The table lists minimum optical phonon frequency and longitudinal speed of sound for 8 crystals of space group P2. All values were calculated with MACE-MPA-0 in MACE 0.3.16.

| crystal | min. optical phonon at Γ (cm⁻¹) | longitudinal speed of sound (km/s) |
|---|---|---|
| Hf3SnSe8 | 32.21 | 3.2 |
| LaScTa2O8 | 75.99 | 5.2 |
| HfTa2NiO8 | 86.93 | 5.6 |
| LuTa2AlO8 | 84.63 | 5.7 |
| Zr3HfO8 | 110.45 | 6.2 |
| HfTaVSi6 | 114.40 | 6.9 |
| TaNbSi4 | 123.40 | 7.7 |
| ZrMoSi4 | 122.76 | 7.8 |

In this table, a higher longitudinal speed of sound tends to go with a higher minimum optical phonon frequency. The tendency has exceptions. The tendency does not hold for every pair. For LuTa2AlO8, the longitudinal speed of sound is higher than for HfTa2NiO8 (5.7 km/s and 5.6 km/s), but the minimum optical phonon frequency is lower (84.63 cm⁻¹ and 86.93 cm⁻¹). For ZrMoSi4, the longitudinal speed of sound is 7.8 km/s. No other crystal in the table reaches this value. At the other end, Hf3SnSe8 has the lowest longitudinal speed of sound, 3.2 km/s.

Calculations of this kind do not establish that a crystal can be made. Some of the crystals here exist only on paper.